### Mean nearest-neighbour distance, density of states near the Fermi level and formation energy of crystals that contain titanium

The table below contains 9 crystals that contain titanium. For each of them it gives the mean nearest-neighbour distance, density of states near the Fermi level and formation energy, which were calculated with AM05 using SIESTA 5.4.2.

| crystal | structure | mean nearest-neighbour distance (Å) | DOS within 0.2 eV of the Fermi level (states/eV per atom) | formation energy (eV/atom) |
|---|---|---|---|---|
| TiNbN2 | C2/m | 2.12 | 0.41 | -1.7233 |
| Ti2W3 | C2/m | 2.69 | 1.10 | -0.0549 |
| Ti2TaSi2 | P4/mbm | 2.49 | 0.43 | -0.8523 |
| Hf3TiN4 | Pmmm | 2.20 | 0.34 | -2.0245 |
| TiMo3N2 | Imm2 | 2.07 | 0.39 | -0.8268 |
| TiWN | Cm | 2.07 | 0.37 | -1.0612 |
| TiZn | R-3m | 2.72 | 0.66 | -0.0314 |
| Sr2TiNbO6 | I4/m | 2.12 | 0.20 | -3.1640 |
| TiTaSi2Ge2 | F222 | 2.58 | 0.28 | -0.5102 |

There is a tendency, with some exceptions, for the density of states near the Fermi level to be higher in crystals where the formation energy is higher. TiTaSi2Ge2 and TiNbN2 go against this tendency. The formation energy of TiTaSi2Ge2 (-0.5102 eV/atom) is higher than that of TiNbN2 (-1.7233 eV/atom), yet its density of states near the Fermi level (0.28 states/eV per atom) is lower than the density of states near the Fermi level of TiNbN2 (0.41 states/eV per atom). TiZn has the highest formation energy in this set, -0.0314 eV/atom, while Sr2TiNbO6 has the lowest, -3.1640 eV/atom.